Calculated Poisson's ratio and band gap of crystals that contain bismuth

The table lists the Poisson's ratio and band gap of 9 crystals that contain bismuth, as calculated with PBE in VASP 6.6.1.

```
crystal,structure,Poisson's ratio,band gap (eV)
Li4Mg3Bi,Im-3m,0.225,0.0
BaAgBi,P6_3/mmc,0.239,0.0
Na2BiSbO4,C2,0.259,1.2
Al4BiP3,Amm2,0.263,0.0
AlGaBiP,Pmm2,0.264,0.0
Ba2InBi,Amm2,0.273,0.0
K2AgBi,Cmcm,0.280,0.7
K2BiSbO6,R3,0.297,1.5
NbBiO4,P2/c,0.310,2.3
```

The table shows a tendency for the band gap to be larger in crystals whose Poisson's ratio is higher. One exception concerns Ba2InBi and Na2BiSbO4. The Poisson's ratio is higher for Ba2InBi (0.273) than for Na2BiSbO4 (0.259), while the band gap of Ba2InBi, at 0.0 eV, is smaller than that of Na2BiSbO4, at 1.2 eV. The Poisson's ratio ranges from 0.225 for Li4Mg3Bi to 0.310 for NbBiO4. Among the crystals listed, 3 contain oxygen. Their mean Poisson's ratio is 0.289, compared with 0.257 for the rest.